### Defect formation energy, maximum gap near the Fermi level and outward shift of the neighbours for a set of point defects in crystals that contain arsenic

For this exercise I calculated the defect formation energy, maximum gap near the Fermi level and outward shift of the neighbours of 10 point defects in crystals that contain arsenic with r2SCAN, running the unnamed code, and collected the results in the table below.

```
crystal	crystal structure	defect	defect formation energy (eV)	max. gap near the Fermi level (eV)	mean outward shift of neighbours (Å)
Al2SbAs	P3m1	As-on-Al antisite (site 6 of 6), cell of 48 atoms	1.8	0.24	0.13
GaBAs2	R3m	As-on-Ga antisite, cell of 28 atoms	2.4	0.37	0.12
Al4Ga3AsP6	R3m	Ga-on-Al antisite (site 3 of 4), cell of 56 atoms	0.5	1.47	0.00
BeCdGe2As4	I-4	Ge-on-As antisite, cell of 32 atoms	1.1	0.34	-0.01
Ga2In6As7P	Pm	As-on-In antisite (site 4 of 6), cell of 32 atoms	2.1	0.21	-0.02
MgBe2As2	P-3m1	Be-on-Mg antisite, cell of 45 atoms	1.9	0.85	-0.02
Al4AsP3	Amm2	P vacancy (site 1 of 2), cell of 31 atoms	4.6	0.89	-0.13
Ga2AsP	Cm	P vacancy (site 1 of 2), cell of 31 atoms	3.8	0.66	-0.16
Ga2In3As2P3	Imm2	In vacancy (site 2 of 3), cell of 29 atoms	4.2	0.73	-0.26
AlGa2InAs4	P-4m2	In vacancy, cell of 63 atoms	3.4	0.81	-0.33
```

No crystal in the table has an outward shift of the neighbours above that of the As-on-Al antisite in Al2SbAs (0.13 Å) or below that of the In vacancy in AlGa2InAs4 (−0.33 Å). In most cases, the crystals whose outward shift of the neighbours is larger are those whose defect formation energy is lower. Not every pair fits. The defect formation energy of the P vacancy in Al4AsP3 is higher than that of the In vacancy in AlGa2InAs4 (4.6 eV against 3.4 eV), although the outward shift of the neighbours of the P vacancy in Al4AsP3 is larger (−0.13 Å against −0.33 Å). The 3 crystals that contain indium have a mean outward shift of the neighbours of −0.20 Å. For the others the mean is −0.01 Å. All defects here are neutral. Their energies refer to atoms exchanged with the pure elements.